Listed below are the calculated mean nearest-neighbour distance and surface energy of 6 films with (110) faces that contain sulfur. All values come from PET-OMat-S calculations carried out in UPET 0.3.1.

```
crystal       crystal structure    film  mean nearest-neighbour distance (Å)  surface energy (J/m²)
Eu2TeS(110)              P4/mmm   6.2 Å                                 2.97                   0.26
Pb4Se3S(110)             P4/mmm  12.1 Å                                 2.85                   0.12
MgHgS2(110)              P4/mmm  10.7 Å                                 2.64                   0.21
NiS(110)              rock salt   9.9 Å                                 2.27                   0.58
NiS2(110)                  Pa-3   5.9 Å                                 2.12                   0.52
BeS(110)            zinc blende  15.5 Å                                 2.08                   0.61
```

The table shows a tendency for the surface energy to be lower in crystals whose mean nearest-neighbour distance is larger. An exception is found in Eu2TeS(110) and Pb4Se3S(110): although the mean nearest-neighbour distance of Eu2TeS(110) is larger (2.97 Å against 2.85 Å), its surface energy is higher than that of Pb4Se3S(110) (0.26 J/m² against 0.12 J/m²). The surface energy ranges from 0.12 J/m² for Pb4Se3S(110) to 0.61 J/m² for BeS(110).